The band gaps shown for the following 13 crystals that contain oxygen were obtained by calculation, with HSE06 as the method and the unnamed code as the code. The structures used here come from an earlier relaxation with PBEsol. The mean atomic mass comes from the formula of each crystal rather than from the calculations.

```
crystal	structure	mean atomic mass (u)	band gap (eV)
Ba2ZrPbO6	P4/mmm	67	2.97
BaSrHfTiO6	P4_2/mmc	55	3.95
Ba2ZrRuO6	Fm-3m	56	0.00
Y2O3	P-3m1	45	5.79
MgZrTa2O8	P2	50	5.50
Y2MnCoO6	P-6m2	39	0.00
Ba8As4H2O	I4/mmm	94	1.20
RuWO5	P4/nmm	52	0.00
Gd2O3	P-3m1	72	5.55
ZrTiGe2O6	I4mm	38	2.48
Sr2NiTeO6	I4/m	46	3.35
SrSc2HfO6	Pmc2_1	45	5.61
HfTiO4	P2_1/m	48	5.23
```

The band gap of Gd2O3, 5.55 eV, is close to the 5.61 eV of SrSc2HfO6. Their values of the mean atomic mass are well apart, 72 u and 45 u. Across these entries, the band gap and the mean atomic mass vary without an evident pattern between them. On average, the band gap is 4.93 eV for the 3 crystals that contain hafnium, and 2.68 eV for the rest.